# Formation energy, mean nearest-neighbour distance and density of crystals that contain arsenic

The formation energy, mean nearest-neighbour distance and density of 9 crystals that contain arsenic were calculated with PBEsol, using the unnamed code, and are given in the table. The mean atomic mass is fixed by the formula and is not a result of the runs.

```
crystal     structure  formation energy (eV/atom)  mean atomic mass (u)  mean nearest-neighbour distance (Å)  density (g/cm³)
ZnSnSbAs          R3m                      -0.051                  95.2                                 2.58            5.702
WAs          wurtzite                       0.408                 129.4                                 2.53           12.747
AlGa4SbAs4         Cm                      -0.278                  72.7                                 2.47            5.072
Ga7SbAs6          R3m                      -0.266                  75.7                                 2.46            5.347
MgZnGe2As4        I-4                      -0.167                  66.8                                 2.46            4.725
Al2InAs2P       I-4m2                      -0.376                  58.3                                 2.46            4.102
Si3As4          Fd-3m                       0.121                  54.8                                 2.43            4.631
Ga3AsP2        Cmc2_1                      -0.365                  57.7                                 2.37            4.582
Zn2AsF            R3m                      -0.652                  56.2                                 2.22            5.757
```

Mean nearest-neighbour distance spans from 2.22 Å for Zn2AsF to 2.58 Å for ZnSnSbAs. On the whole, mean atomic mass follows mean nearest-neighbour distance: the larger the mean nearest-neighbour distance, the higher the mean atomic mass, with exceptions. ZnSnSbAs and WAs go against this: ZnSnSbAs has the larger mean nearest-neighbour distance (2.58 Å against 2.53 Å) but the lower mean atomic mass (95.2 u against 129.4 u).